For 16 crystals that contain copper, the bulk modulus and electron mean free path at 300 K were computed at the PBEsol level with the unnamed code. The values are given in the table.

```
crystal           structure  bulk modulus (GPa)  electron mean free path at 300 K (nm)
Ti2AlCu                P4mm                 128                                    2.9
TiCuAgRu              I-4m2                 187                                   11.3
Cu2Ir                I4/mmm                 224                                    7.7
CuPtMo2                Pmm2                 266                                    6.4
Al3CuRu2               Cmmm                 188                                   14.1
CuSn              NiAs type                  92                                   17.0
Ti2Al2NiCu2Pt         P-4m2                 172                                    3.8
Al5Cu                  C2/m                  95                                   12.4
SrCuPdGe2             I-4m2                  86                                    5.4
Al3NiCu2              P-3m1                 148                                   20.6
TiAlCuW               F-43m                 164                                    3.2
TiCu2Mo                Pmmm                 181                                    3.2
CuAgSn         half-Heusler                  93                                   15.1
NbAlCuRh               P4mm                 189                                    5.3
TaAlNiCu               P4mm                 182                                    5.3
Cu2Ag           cubic Laves                 142                                   23.8
```

Within this set of crystals, the bulk modulus showed no clear dependence on the electron mean free path at 300 K.